**Crystals of space group R3m: densities of states near the Fermi level**

The table below gives the densities of states near the Fermi level of 15 crystals of space group R3m, calculated with r2SCAN in VASP 6.6.1. Each structure had first been relaxed with PBEsol. The mean atomic mass is not a calculated result but follows from the formula.

| crystal | mean atomic mass (u) | DOS within 0.2 eV of the Fermi level (states/eV per atom) |
|---|---|---|
| B4Sb2PN | 41.47 | 0.105 |
| YZnFeO4 | 39.16 | 0.188 |
| Ga2In3Sb5 | 109.27 | 0.017 |
| Si5GeC2 | 29.63 | 0.223 |
| In2PN | 68.66 | 0.099 |
| VGaGe2 | 66.48 | 0.680 |
| Si5Ge2C3 | 32.17 | 0.136 |
| InAgPI | 95.14 | 0.227 |
| Li4CdAu2Sn | 81.60 | 0.225 |
| CoPdSeO | 65.08 | 0.444 |
| NbCrSiC | 46.25 | 0.425 |
| Ni2NF | 37.60 | 0.734 |
| TaSiC2 | 58.26 | 0.363 |
| VAlGe2 | 55.80 | 0.697 |
| HgGeSb2 | 129.19 | 0.295 |

At 0.734 states/eV per atom, the density of states near the Fermi level of Ni2NF is the highest in the table. The density of states near the Fermi level of Ga2In3Sb5, at 0.017 states/eV per atom, is the lowest. Judged from this table, mean atomic mass and density of states near the Fermi level are not related in any obvious manner. Taking the 3 crystals that contain indium separately gives a mean density of states near the Fermi level of 0.114 states/eV per atom, while the remaining crystals average 0.376 states/eV per atom.